Computed effective hole mass and mean nearest-neighbour distance of selected crystals that contain cadmium

This table reports calculated effective hole mass and mean nearest-neighbour distance for 9 crystals that contain cadmium. The calculations used r2SCAN in VASP.

```
crystal	structure	hole mass (mₑ)	mean nearest-neighbour distance (Å)
MgHfCdGeO6	R3	2.007	1.966
GaCd2CuS4	I-42m	0.675	2.365
BeCdGe2As4	I-4	0.130	2.375
Zn3CdHg2S6	Cm	0.324	2.386
Zn6Cd6TeSe2S9	P31m	0.373	2.411
Mg2CdSe2S	Imm2	0.525	2.504
Cd5PbSe3S3	P3m1	0.461	2.605
Cd2Bi2S4IBr	Cm	1.380	2.665
CdPb4Te4S	R3m	0.252	3.125
```

No clear relation between mean nearest-neighbour distance and effective hole mass is apparent in this table. The mean nearest-neighbour distance of CdPb4Te4S, 3.125 Å, is the largest mean nearest-neighbour distance in the set. At the other end lies MgHfCdGeO6, with 1.966 Å.